**Films with (110) faces: work function and mean nearest-neighbour distance**

For 17 films with (110) faces, work function and mean nearest-neighbour distance were calculated with PBE using the unnamed plane-wave code and are tabulated below.

| crystal | crystal structure | film | work function (eV) | mean nearest-neighbour distance (Å) |
|---|---|---|---|---|
| CoPt(110) | P4/mmm | 7.6 Å | 5.1 | 2.5684 |
| FePd3(110) | Pmmm | 6.7 Å | 5.0 | 2.6585 |
| CoNiSi2(110) | Pmm2 | 4.4 Å | 4.9 | 2.3047 |
| CuAu(110) | P4/mmm | 6.2 Å | 4.9 | 2.6896 |
| Mo(110) | bcc | 8.9 Å | 4.6 | 2.6591 |
| FeNi(110) | P4/mmm | 3.5 Å | 4.6 | 2.4318 |
| Au2PbP2(110) | Cmcm | 9.5 Å | 4.5 | 2.4266 |
| Hf4ZnCuPt2(110) | – | 9 Å, Zn at the surface | 4.2 | 2.7876 |
| Al3Ag(110) | P2/c | 14.3 Å | 4.2 | 2.7744 |
| LiNi2Sn(110) | Heusler | 8.5 Å | 4.2 | 2.5278 |
| TiCo(110) | CsCl type | 16.9 Å | 4.1 | 2.5309 |
| Cd2Ni3Sn2(110) | C2/m | 8.0 Å | 4.1 | 2.5278 |
| TiAl(110) | – | 8 Å, Al at the surface | 4.0 | 2.7803 |
| ScAuSn(110) | half-Heusler | 20.7 Å | 4.0 | 2.7966 |
| Hf2TiSi6(110) | – | 11 Å, Ti at the surface | 3.6 | 2.5092 |
| SrZn2CdO4(110) | – | 9 Å, Sr at the surface | 2.5 | 2.1751 |
| SrEuO2(110) | P4/mmm | 5.1 Å | 2.1 | 2.3888 |

Across the table, work function and mean nearest-neighbour distance vary without a clear relation.